The table below lists the surface energy, work function and mean nearest-neighbour distance of 6 films with (111) faces, all calculated at the LDA level with SIESTA.

\begin{tabular}{lrrrrr}
\hline
crystal & crystal structure & film & surface energy (J/m²) & work function (eV) & mean nearest-neighbour distance (Å) \\
\hline
NiAs2(111) & fluorite & 10.2 Å & 0.890 & 4.939 & 2.47 \\
Cu(111) & fcc & 12.4 Å & 2.166 & 5.239 & 2.48 \\
Cu3Au(111) & Cu3Au type & 4.3 Å & 1.939 & 5.297 & 2.53 \\
ZrIr3(111) & Cu3Au type & 4.6 Å & 2.990 & 4.463 & 2.64 \\
Ag3Pt(111) & Cu3Au type & 4.6 Å & 1.564 & 5.320 & 2.72 \\
InAg3(111) & Cu3Au type & 9.6 Å & 1.066 & 4.672 & 2.88 \\
\hline
\end{tabular}

The surface energy ranges from 0.890 J/m² for NiAs2(111) to 2.990 J/m² for ZrIr3(111). As far as these crystals are concerned, the surface energy and the work function seem to vary independently.